Calculated density, lattice parameter a and formation energy for crystals of space group Imma

The table below gives the density, lattice parameter a and formation energy of 10 crystals of space group Imma, calculated with AM05 in SIESTA. Mean atomic masses are included for reference. They are fixed by the composition and do not come from the calculations.

\begin{tabular}{lrrrr}
\hline
crystal & density (g/cm³) & a (Å) & mean atomic mass (u) & formation energy (eV/atom) \\
\hline
ZrAlAu & 9.84 & 5.2861 & 105.06 & -0.60 \\
BaPbO3 & 8.00 & 6.0845 & 78.51 & -1.74 \\
ZrAlAg & 7.00 & 5.3547 & 75.36 & -0.32 \\
ZrAlPd & 7.43 & 5.2692 & 74.88 & -0.74 \\
ZrAlCu & 6.34 & 5.0816 & 60.58 & -0.41 \\
BaYO3 & 5.47 & 6.1241 & 54.85 & -2.84 \\
MgZnSnO4 & 5.56 & 6.1194 & 38.91 & -1.91 \\
Ca3SiO & 2.67 & 6.6073 & 32.86 & -1.56 \\
MgZnSiO4 & 4.48 & 5.7163 & 25.97 & -2.44 \\
AlGaH6 & 1.74 & 6.5254 & 12.84 & 0.10 \\
\hline
\end{tabular}

The largest lattice parameter a in the table belongs to Ca3SiO (6.6073 Å). The smallest lattice parameter a belongs to ZrAlCu (5.0816 Å). The lattice parameter a and the density broadly move in opposite directions: entries whose lattice parameter a is larger mostly have a density that is lower. One departure from the trend involves BaPbO3 and ZrAlCu. The lattice parameter a is 6.0845 Å for BaPbO3 and 5.0816 Å for ZrAlCu, whereas the density is 8.00 g/cm³ and 6.34 g/cm³ respectively, so the density of BaPbO3 is higher despite its larger lattice parameter a. Moving down the group within the series ZrAlCu 5.0816 Å, ZrAlAg 5.3547 Å, ZrAlAu 5.2861 Å, the lattice parameter a goes up at some steps and down at others.